**Calculated band gaps for crystals that contain oxygen**

This table gathers calculated band gaps for 7 crystals that contain oxygen. The calculations were done in Quantum ESPRESSO with HSE06. The crystal structures had been relaxed with PBEsol before these calculations. The column with the mean atomic mass needs no calculation, since the formula fixes it.

| crystal | band gap (eV) | mean atomic mass (u) |
|---|---|---|
| MgO (rock salt) | 6.5 | 20.15 |
| K2MgC2O6 (R-3m) | 6.1 | 20.23 |
| TiO2 (P3_221) | 5.1 | 26.62 |
| LuYMgO4 (I4mm) | 4.7 | 50.31 |
| Ba2CaWO6 (Fm-3m) | 3.9 | 59.46 |
| Ba2ScNbO6 (Amm2) | 2.6 | 50.85 |
| Cs2O (rutile) | 1.1 | 93.94 |

MgO has the largest band gap here, 6.5 eV, while Cs2O has the smallest band gap, 1.1 eV. The band gap and the mean atomic mass mostly move in opposite directions here.

Ba2CaWO6 and Ba2ScNbO6 go against this. Although Ba2CaWO6 has the larger band gap of the two, 3.9 eV against 2.6 eV, its mean atomic mass is higher, 59.46 u against 50.85 u. If we split the table, the 3 crystals that contain magnesium come to a mean band gap of 5.8 eV, compared with 3.2 eV for the others.